We calculated the degree of spin polarisation near the Fermi level, Young's modulus and longitudinal speed of sound of 10 crystals of two elements with PBEsol, using VASP. The results are collected in the table.

| crystal | structure | degree of spin polarisation (%) | Young's modulus (GPa) | longitudinal speed of sound (km/s) |
|---|---|---|---|---|
| MnAg3 | Cu3Au type | 50.34 | 84.8 | 3.988 |
| GdP | rock salt | 37.20 | 142.3 | 4.863 |
| NiPd3 | Cu3Au type | 52.19 | 185.8 | 5.069 |
| NiPd | P4/nmm | 65.12 | 208.5 | 5.367 |
| NaNi2 | cubic Laves | 20.43 | 140.8 | 5.469 |
| Ni2Pd | CdI2 type | 76.25 | 228.7 | 5.620 |
| ZrCo3 | Cu3Au type | 68.60 | 203.3 | 5.764 |
| Ti3Co | P4/mmm | 4.99 | 150.0 | 6.136 |
| CoS | rock salt | 6.14 | 123.2 | 6.149 |
| CoNi | P4/mmm | 73.02 | 308.5 | 6.490 |

The degree of spin polarisation near the Fermi level ranged from 4.99 % for Ti3Co to 76.25 % for Ni2Pd. There was a general trend in the table for the degree of spin polarisation near the Fermi level to be higher when the Young's modulus was higher. Ti3Co and MnAg3 went against the tendency. The Young's modulus was higher for Ti3Co (150.0 GPa) than for MnAg3 (84.8 GPa), while the degree of spin polarisation near the Fermi level of Ti3Co (4.99 %) was lower than that of MnAg3 (50.34 %). The 3 crystals that contain palladium had a mean degree of spin polarisation near the Fermi level of 64.52 %, the others one of 37.25 %.